Results for crystals that contain selenium: elastic constant C44, Debye temperature and elastic constant C11

Below are the elastic constant C44, Debye temperature and elastic constant C11 of 10 crystals that contain selenium. They were calculated, not measured. The method was PET-OMAD-S, and the program was UPET 0.3.1. The mean atomic mass was taken from the formula. The calculations do not affect it.

| crystal | structure | mean atomic mass (u) | C44 (GPa) | elastic Debye temperature (K) | C11 (GPa) |
|---|---|---|---|---|---|
| SnPb2SeS2 | I4/mmm | 112.70 | 10.67 | 203.81 | 85 |
| Zr3TeSe3S2 | R3 | 78.03 | 10.70 | 222.61 | 96 |
| MgZnSe2 | P3m1 | 61.91 | 14.32 | 236.34 | 78 |
| BeCd2Te2Se | P3m1 | 94.67 | 14.96 | 169.73 | 56 |
| GaCdSbSe | R3m | 95.72 | 17.52 | 210.66 | 82 |
| Zn2Hg2SeS3 | P3m1 | 88.39 | 19.54 | 213.21 | 83 |
| NaGaSe2 | R-3m | 62.66 | 23.70 | 266.99 | 87 |
| In2AgAsSe2 | I-4m2 | 95.06 | 24.22 | 192.42 | 80 |
| Sb3Se8 | R-3 | 90.64 | 25.68 | 179.61 | 63 |
| Ni3Se2 | R32 | 66.80 | 48.19 | 355.73 | 204 |

In most pairs of crystals, the one with the higher elastic constant C11 also has the higher Debye temperature. Compare SnPb2SeS2 with MgZnSe2. SnPb2SeS2 has the higher elastic constant C11 of the two, 85 GPa against 78 GPa. Its Debye temperature is still lower, 203.81 K against 236.34 K. This pair is an exception. Sorted by Debye temperature, the table starts with BeCd2Te2Se at 169.73 K. It ends with Ni3Se2 at 355.73 K.